Crystals of space group P4mm compared by elastic constant C13 and density

Below are 9 crystals of space group P4mm with their elastic constant C13 and density, all calculated with EAM using LAMMPS 22 Jul 2025.

```
crystal       C13 (GPa)  density (g/cm³)
Fe6Co6NiPt        169.7             9.76
Fe2Co3Cu2Pt7      195.8            16.44
Co3NiCu5Pt        128.9            10.64
Cu3Ag3Au2         116.4            12.41
FeNi3Pt4          195.6            16.57
Fe2Co2NiPt        182.7            11.65
Ti2TaAl11Ni2       60.2             4.47
Co3Ni4Cu          142.9             8.88
Fe2CoNi           128.3             8.37
```

Crystals with a higher elastic constant C13 mostly have a higher density. Compare Fe6Co6NiPt and Cu3Ag3Au2: Fe6Co6NiPt has the higher elastic constant C13 (169.7 GPa, 116.4 GPa), but the lower density (9.76 g/cm³, 12.41 g/cm³). Fe2Co3Cu2Pt7 has the highest elastic constant C13 in the table, 195.8 GPa. Ti2TaAl11Ni2 has the lowest elastic constant C13, 60.2 GPa.